### Elastic constant C12, lattice parameter a and maximum zone-centre phonon frequency without LO shift for crystals of space group Fm-3m: calculated values

The table below gives the elastic constant C12, lattice parameter a and maximum zone-centre phonon frequency without LO shift of 14 crystals of space group Fm-3m, as calculated with HSE06 in the unnamed code. The column with the mean atomic mass is given by the formula alone and is not a calculated result.

| crystal | mean atomic mass (u) | C12 (GPa) | a (Å) | max. phonon at Γ, no LO shift (cm⁻¹) |
|---|---|---|---|---|
| VMo3 | 84.7 | 159 | 6.1817 | 293 |
| Mg2Sc6N | 36.9 | 44 | 9.1369 | 399 |
| TiPd7 | 99.1 | 162 | 7.8034 | 236 |
| In2Ni6C | 66.0 | 148 | 7.5216 | 613 |
| KBaV2O6 | 37.4 | 129 | 7.6689 | 730 |
| Mg2Sc6C | 36.7 | 49 | 9.2378 | 487 |
| NbMo3 | 95.2 | 151 | 6.3317 | 260 |
| CaSiF6 | 22.8 | 15 | 7.8905 | 719 |
| Cu7Ge | 64.7 | 109 | 7.3309 | 231 |
| Mg2Sc6O | 37.1 | 46 | 9.1044 | 346 |
| Ba2TaGaO6 | 62.1 | 132 | 8.0484 | 807 |
| Ba2TiTaO6 | 59.9 | 113 | 8.0715 | 744 |
| Zn2Ni6C | 55.0 | 154 | 7.2401 | 664 |
| KBaTa2O6 | 63.4 | 102 | 8.0701 | 822 |

A tendency can be seen for the mean atomic mass to be higher where the elastic constant C12 is higher. Against this tendency, Zn2Ni6C has a higher elastic constant C12 than Cu7Ge (154 GPa against 109 GPa) and still a lower mean atomic mass (55.0 u against 64.7 u).

The tendency is also broken by KBaV2O6 and KBaTa2O6. Although a higher elastic constant C12 is found for KBaV2O6 (129 GPa, compared with 102 GPa for KBaTa2O6), its mean atomic mass, 37.4 u, is lower than the 63.4 u of KBaTa2O6. Although their elastic constants C12 are nearly the same, 151 GPa for NbMo3 and 154 GPa for Zn2Ni6C, the two differ clearly in mean atomic mass: 95.2 u for NbMo3, 55.0 u for Zn2Ni6C.

It cannot be concluded from these calculations that all of the crystals can be made. Some of them have so far existed only on paper.